## Computed mean nearest-neighbour distance and net spin moment per atom of films that contain tellurium

Below are the mean nearest-neighbour distance and net spin moment per atom of 6 films that contain tellurium, all calculated with PBE in VASP.

| crystal | crystal structure | film | mean nearest-neighbour distance (Å) | net moment per atom (μB) |
|---|---|---|---|---|
| MnCdTe2(11-20) | P-3m1 | 4.2 Å | 2.8753 | 1.25 |
| CrGeTe2(10-10) | P-3m1 | 10.8 Å | 2.8255 | 1.00 |
| MnTe(10-10) | NiAs type | 7.3 Å | 2.7585 | 2.05 |
| MnTe2(001) | Pa-3 | 6.4 Å | 2.7062 | 1.19 |
| MnNiTeSe(11-20) | P3m1 | 5.8 Å | 2.4369 | 0.63 |
| Ce2TeO2(101) | I4/mmm | 3.9 Å | 2.3965 | 0.40 |

On the whole, the net spin moment per atom rises with the mean nearest-neighbour distance in this table. Against this, MnCdTe2(11-20) has a larger mean nearest-neighbour distance than MnTe(10-10) (2.8753 Å against 2.7585 Å), while its net spin moment per atom is smaller: 1.25 μB against 2.05 μB. MnCdTe2(11-20) has the largest mean nearest-neighbour distance in the table, at 2.8753 Å, and Ce2TeO2(101) the smallest, at 2.3965 Å.